# Work function, surface energy and mean nearest-neighbour distance of films that contain tungsten

What the table holds is the work function, surface energy and mean nearest-neighbour distance of 16 films that contain tungsten, and every value comes from a PBE calculation run in CP2K.

\begin{tabular}{lrrrrr}
\hline
crystal & crystal structure & film & work function (eV) & surface energy (J/m²) & mean nearest-neighbour distance (Å) \\
\hline
TaW3(110) & Fm-3m & 6.7 Å & 4.89 & 3.3 & 2.7177 \\
WMo2(001) & Fmmm & 20.0 Å & 4.02 & 2.9 & 2.7128 \\
WMo(001) & Imma & 17.8 Å & 4.64 & 3.1 & 2.7096 \\
TiW2(001) & Fmmm & 13.3 Å & 5.16 & 3.1 & 2.6943 \\
Cs2WCl6(111) & Fm-3m & 12.2 Å & 3.77 & 0.1 & 2.6831 \\
WGe2(101) & I4/mmm & 9.3 Å & 4.70 & 1.4 & 2.6644 \\
TiRu2W(110) & P4/mmm & 10.4 Å & 4.56 & 2.4 & 2.6098 \\
TiRh2W(110) & P4/mmm & 5.9 Å & 4.33 & 2.5 & 2.5978 \\
NiW2(110) & I4/mmm & 9.0 Å & 4.93 & 2.8 & 2.5940 \\
TaWSi4(010) & Cmmm & 11.9 Å & 4.43 & 2.2 & 2.5805 \\
WSiGe(001) & Cmcm & 11.5 Å & 4.51 & 1.9 & 2.5688 \\
WMoSi2Ge2(010) & Amm2 & 4.6 Å & 4.61 & 1.8 & 2.5456 \\
WP2(010) & Cmc2\_1 & 22.3 Å & 4.98 & 1.4 & 2.2857 \\
W6C5(110) & C2/m & 8.7 Å & 4.41 & 2.2 & 2.0299 \\
WMoO4(010) & Cmmm & 14.0 Å & 5.33 & 1.2 & 1.9583 \\
TaWO4(100) & Cmmm & 3.5 Å & 6.00 & 1.1 & 1.9521 \\
\hline
\end{tabular}

Nothing in the table has a mean nearest-neighbour distance above that of TaW3(110), 2.7177 Å, or below that of TaWO4(100), 1.9521 Å. Most of the time, the crystal with the higher surface energy is also the one with the larger mean nearest-neighbour distance. Take W6C5(110) and Cs2WCl6(111), though. The surface energy of W6C5(110) is higher, 2.2 J/m² to 0.1 J/m², but its mean nearest-neighbour distance, at 2.0299 Å, is smaller than the 2.6831 Å of Cs2WCl6(111).